This table holds calculated maximum atomic spin moment, degree of spin polarisation near the Fermi level and density of states near the Fermi level for 6 crystals that contain manganese. The method was rVV10, and the program was VASP. Structures come from an earlier relaxation with PBE. The mean atomic masses are fixed by the formulas and were not calculated.

```
crystal    structure  max. spin moment of an atom (μB)  mean atomic mass (u)  degree of spin polarisation (%)  DOS within 0.2 eV of the Fermi level (states/eV per atom)
MnP             Pnma                               1.5                 42.96                            47.69                                                       0.55
MnPtO4          Cmmm                               2.6                 52.34                            17.96                                                       0.33
Mn2FeGe         Ama2                               1.6                 59.59                            10.43                                                       0.76
MnAs       NiAs type                               2.8                 64.93                            20.37                                                       0.75
LaMnSi        P4/nmm                               1.9                 73.98                            58.45                                                       0.72
Mn3Co3Pt2       P4mm                               3.4                 91.47                            28.26                                                       1.17
```

Maximum atomic spin moment ranges from 1.5 μB for MnP to 3.4 μB for Mn3Co3Pt2. Mean atomic mass and maximum atomic spin moment tend to rise together in this table. The tendency fails for Mn2FeGe and MnPtO4: mean atomic mass 59.59 u against 52.34 u, maximum atomic spin moment 1.6 μB against 2.6 μB. The crystal with the higher mean atomic mass, Mn2FeGe, has the smaller maximum atomic spin moment.